Listed below are 11 point defects in crystals that contain silver. For each, the distance to the site's neighbours and change in volume per atom were calculated with PBEsol, using VASP 6.6.1.

| crystal | crystal structure | defect | mean distance to neighbours (Å) | change in volume (%) |
|---|---|---|---|---|
| InAg3Au2Sn2 | Pm | 8.33% Pd | 2.9570 | -1.03 |
| AlAgO2 | P6_3/mmc | Si-doped, cell of 32 atoms | 1.8273 | 0.38 |
| LiAgCl2 | R-3m | Mg-doped, cell of 28 atoms | 2.4885 | 1.40 |
| Ag2O | Cmme | 25% N, +1.6% biaxial strain in the (110) plane | 1.9932 | -2.25 |
| Al5Cu3Ag2 | Cm | 25% Pt | 2.7215 | -1.03 |
| AgBiTe2 | R-3m | I-doped, cell of 28 atoms | 3.1713 | 0.88 |
| Al4Co2NiAg | Pmmm | 12.5% Au | 2.5500 | 2.48 |
| Ag | fcc | Li-doped, cell of 27 atoms | 2.8422 | -0.51 |
| Cu3Ag3Au2 | P4mm | Pt-doped, cell of 32 atoms | 2.7021 | -0.56 |
| YAgO2 | P6_3/mmc | Cl-doped, cell of 32 atoms | 2.7112 | 1.82 |
| LiTa2AgO6 | R3 | Sb-doped, cell of 40 atoms | 1.9978 | -0.19 |

The change in volume per atom varies without a clear pattern when the crystals are compared by distance to the site's neighbours. The change in volume per atom ranges from -2.25 % for Ag2O with 25% N to 2.48 % for Al4Co2NiAg with 12.5% Au.